# Computed maximum gap near the Fermi level and defect formation energy of oxygen vacancies

The table lists 13 oxygen vacancies with their maximum gap near the Fermi level and defect formation energy. We calculated these values with r2SCAN, using VASP.

```
crystal,crystal structure,defect,max. gap near the Fermi level (eV),defect formation energy (eV)
Cd2SnO4,Pbam,"O vacancy (5-fold site), cell of 27 atoms",0.259,3.904
Ti2ZnCdO6,R3,"O vacancy (3-fold site), cell of 39 atoms",1.650,5.225
Mg3AlGaO6,R3m,"O vacancy (site 3 of 6), cell of 43 atoms",2.075,6.410
Mg2Zr3O8,P6_3mc,"O vacancy (next to 1 Mg and 3 Zr), cell of 25 atoms",2.207,7.398
SrSc2O4,Cmcm,"O vacancy (next to 4 Sc), cell of 41 atoms",2.337,7.102
HfO2,Pca2_1,"O vacancy (4-fold site), cell of 23 atoms",2.461,0.902
TaAlO4,Pbcn,"O vacancy (next to 2 Al and 1 Ta), cell of 47 atoms",2.544,7.304
ZnSiO3,R32,"O vacancy (2-fold site), cell of 39 atoms",2.603,6.492
La2LuY3O9,P3m1,"O vacancy (site 8 of 9), cell of 44 atoms",2.751,7.027
Al2SiO5,Pnma,"O vacancy (next to 3 Al), cell of 31 atoms",3.793,7.222
Si3SnO8,C2/m,"O vacancy (next to 2 Si and 1 Sn), cell of 47 atoms",3.900,5.104
BAsO4,I-4,"O vacancy, cell of 29 atoms",3.904,2.584
Al2O3,R-3,"O vacancy, cell of 39 atoms",4.482,1.904
```

No systematic dependence of the maximum gap near the Fermi level on the defect formation energy appears in these data. The O vacancy in Mg2Zr3O8 has the highest defect formation energy in the table, at 7.398 eV. The O vacancy in HfO2 has the lowest, at 0.902 eV.

Defect energies are for neutral defects. Atoms are exchanged with the pure elements.